# Calculated bulk modulus and electron–phonon coupling constant of crystals of space group Fm-3m

Calculations with PBEsol, run in the unnamed plane-wave code, supply the bulk modulus and electron–phonon coupling constant of the 14 crystals of space group Fm-3m in the table.

| crystal | bulk modulus (GPa) | electron–phonon coupling λ |
|---|---|---|
| Mg2Sc6O | 66 | 0.4 |
| Y6Al2O | 68 | 0.3 |
| Sc6Al2O | 84 | 0.4 |
| InAg7 | 113 | 0.2 |
| CuAg7 | 123 | 0.1 |
| InCu6Sn | 133 | 0.3 |
| Cu7Au | 169 | 0.1 |
| InPd6Sn | 176 | 0.3 |
| NiCu7 | 177 | 0.1 |
| Ba2HfTaO6 | 182 | 0.2 |
| In2Ni6C | 185 | 0.3 |
| Nb3W | 214 | 0.7 |
| Pt7Sn | 257 | 0.3 |
| Rh7Sn | 264 | 0.3 |

Of all entries, Rh7Sn shows the highest bulk modulus (264 GPa), while Mg2Sc6O shows the lowest (66 GPa). Across the table, the electron–phonon coupling constant and the bulk modulus appear unrelated. The 4 crystals that contain oxygen have a mean bulk modulus of 100 GPa, the others one of 181 GPa.